## Calculated density and volume per atom of crystals that contain phosphorus

Calculated density and volume per atom are given for 19 crystals that contain phosphorus, using PET-OMAD-S+D3(BJ) as implemented in UPET. The formula alone determines the mean atomic mass listed in the table.

| crystal | mean atomic mass (u) | density (g/cm³) | volume per atom (Å³) |
|---|---|---|---|
| NbP (I4_1md) | 61.9 | 6.84 | 15.0 |
| In4Sb3P (Cm) | 106.9 | 5.74 | 30.9 |
| Ga4As2PN (I-42m) | 59.2 | 5.42 | 18.2 |
| GaInSbP (Cm) | 84.3 | 5.42 | 25.9 |
| CuP2 (P2_1/c) | 41.8 | 4.63 | 15.0 |
| CaMgPb2P4 (P222_1) | 75.3 | 4.58 | 27.3 |
| Al2GaInAs3P (Pm) | 61.8 | 4.52 | 22.7 |
| Al2Sb4As3P3 (P3m1) | 71.6 | 4.45 | 26.7 |
| AlInAsP (I2_12_12_1) | 61.9 | 4.41 | 23.3 |
| AlGa3AsP3 (R3m) | 50.5 | 4.15 | 20.2 |
| CdSiP2 (I-42d) | 50.6 | 4.13 | 20.3 |
| AlInP2 (P-4m2) | 50.9 | 3.82 | 22.2 |
| AlGa3P4 (R3m) | 45.0 | 3.80 | 19.7 |
| GaAlP2 (Pmn2_1) | 39.7 | 3.33 | 19.8 |
| GaAlP2 (P3m1) | 39.7 | 3.33 | 19.8 |
| Al3InP4 (Pmm2) | 40.0 | 3.16 | 21.0 |
| Al5As2P3 (I-4m2) | 37.8 | 3.01 | 20.8 |
| GaB7P4N4 (Pmm2) | 20.3 | 2.85 | 11.9 |
| BPO4 (I-4) | 17.6 | 2.81 | 10.4 |

A higher mean atomic mass mostly goes with a larger volume per atom, though not in every case. Compared with Al3InP4, NbP has a higher mean atomic mass (61.9 u versus 40.0 u) and yet a smaller volume per atom (15.0 Å³ versus 21.0 Å³). Among the 3 crystals that contain antimony, the mean volume per atom is 27.8 Å³. For all others it is 19.2 Å³.